Films that contain selenium: band gap and surface energy

This table gives band gap and surface energy for 7 films that contain selenium. They were computed in GPAW at the PBEsol level.

| crystal | crystal structure | film | band gap (eV) | surface energy (J/m²) |
|---|---|---|---|---|
| MgCd2Se3(100) | I-4m2 | 6.4 Å | 1.75 | 0.42 |
| Pb4TeSe2S(100) | C2/m | 7.1 Å | 0.20 | 0.65 |
| ScSe(001) | rock salt | 10.8 Å | 0.00 | 0.44 |
| Ta4GaSe8(001) | F-43m | 10.3 Å | 0.00 | 0.43 |
| ZnCu2GeSe2S2(010) | Pmn2_1 | 13.2 Å | 0.60 | 0.23 |
| Bi2SeO2(100) | I4/mmm | 5.8 Å | 0.00 | 0.85 |
| Mg3Se2S(010) | Cmc2_1 | 3.6 Å | 3.24 | 0.42 |

Of all entries, Bi2SeO2(100) has the highest surface energy (0.85 J/m²) and ZnCu2GeSe2S2(010) the lowest (0.23 J/m²). Crystals with a larger band gap mostly have a lower surface energy. Compare Pb4TeSe2S(100) and Ta4GaSe8(001): the band gap is 0.20 eV for Pb4TeSe2S(100) and 0.00 eV for Ta4GaSe8(001), while the surface energy is 0.65 J/m² and 0.43 J/m². So the crystal with the larger band gap here has the higher surface energy.